**Comparing maximum shift of a host atom and defect formation energy across point defects in crystals that contain tantalum**

All of the numbers in the following table come from calculations with MACE-MPA-0, run in MACE 0.3.16. They give the maximum shift of a host atom and defect formation energy of 10 point defects in crystals that contain tantalum.

```
crystal    crystal structure                                                defect  max. shift of a host atom (Å)  defect formation energy (eV)
TiTa3C4                Pm-3m                   Ti-on-Ta antisite, cell of 32 atoms                           0.02                        -0.679
TaNbRu6               P4/mmm  Ru vacancy (next to 4 Nb and 8 Ru), cell of 31 atoms                           0.05                         2.291
TaNb2CN2                Immm                   Ta-on-Nb antisite, cell of 30 atoms                           0.08                        -0.191
TaGe2                 P6_222                          Ta vacancy, cell of 26 atoms                           0.10                         1.344
Ta3Al5                P4/mmm            Ta vacancy (site 3 of 3), cell of 31 atoms                           0.12                         0.395
TaAsO5                P4/nmm                          Ta vacancy, cell of 27 atoms                           0.14                        18.178
TaNbCN                  P3m1                      O interstitial, cell of 37 atoms                           0.15                         0.376
Ba2LaTaO6                R-3                          Ba vacancy, cell of 39 atoms                           0.28                         6.174
TaSi2                 P6_222                      C interstitial, cell of 28 atoms                           0.33                         3.445
Ba2TaAlO6             P4/mmm                          Ta vacancy, cell of 39 atoms                           0.54                        13.744
```

- The maximum shift of a host atom and the defect formation energy generally go up together here: where the maximum shift of a host atom is larger, the defect formation energy is usually higher too.
- Not every pair follows the trend, however. The O interstitial in TaNbCN has a larger maximum shift of a host atom than the Ru vacancy in TaNbRu6, with 0.15 Å compared with 0.05 Å, but its defect formation energy of 0.376 eV is lower than the 2.291 eV of the Ru vacancy in TaNbRu6.
- The mean maximum shift of a host atom is 0.32 Å for the 3 crystals that contain oxygen and 0.12 Å for the crystals that remain.